Computed ionisation energy and band gap of films with (0001) faces

We calculated the ionisation energy and band gap of 10 films with (0001) faces with r2SCAN, using GPAW, and collected the results in the table below.

```
crystal	crystal structure	film	ionisation energy (eV)	band gap (eV)
Ge(0001)	P6_3/mmc	9.9 Å, H-capped	4.4	0.525
Ge4H(0001)	–	13 Å, H-capped, H at the surface	4.6	0.291
Sn(0001)	P6_3/mmc	15.1 Å, H-capped	4.6	0.180
MgSiO3(0001)	R-3	4.6 Å	4.6	3.757
Ge3N4(0001)	P6_3/m	4.6 Å	6.3	0.709
Si2Ge2F(0001)	–	13 Å, H-capped, F at the surface	7.4	0.765
SnO2(0001)	P3_221	6.3 Å	8.0	1.903
GeO2(0001)	P3_221	9.5 Å	8.6	4.310
SiO2(0001)	P3_221	7.3 Å	8.8	4.421
BeF2(0001)	P3_121	12.2 Å	10.1	7.951
```

The data showed a general tendency for the band gap to be larger where the ionisation energy was higher. One deviation concerned Sn(0001) and Ge(0001). Although Sn(0001) had the higher ionisation energy, with 4.6 eV against 4.4 eV, its band gap (0.180 eV) was smaller than that of Ge(0001) (0.525 eV). The calculations placed BeF2(0001) at the top of the range in band gap, with 7.951 eV, and Sn(0001) at the bottom, with 0.180 eV. The mean band gap was 1.320 eV among the 5 crystals that contain germanium and 3.642 eV among the others.